### Survey of net spin moment per atom and degree of spin polarisation near the Fermi level in crystals of space group R-3m

The table lists the net spin moment per atom and degree of spin polarisation near the Fermi level of 8 crystals of space group R-3m, calculated with r2SCAN in the unnamed code. Prior to the calculations, each structure was relaxed using PBE.

| crystal | net moment per atom (μB) | degree of spin polarisation (%) |
|---|---|---|
| Ni3Ru | 0.633 | 32.8 |
| Mn2Ni4HgGe | 1.183 | 44.6 |
| VAuO2 | 0.268 | 85.8 |
| GdYP2 | 1.749 | 36.6 |
| FeNi4Pt2 | 0.986 | 70.4 |
| Fe4Pd3 | 1.850 | 67.4 |
| FeCu4 | 0.566 | 37.9 |
| Co2Cu3 | 0.722 | 49.9 |

The degree of spin polarisation near the Fermi level ranges from 32.8 % for Ni3Ru to 85.8 % for VAuO2. The degree of spin polarisation near the Fermi level and the net spin moment per atom show no evident connection here.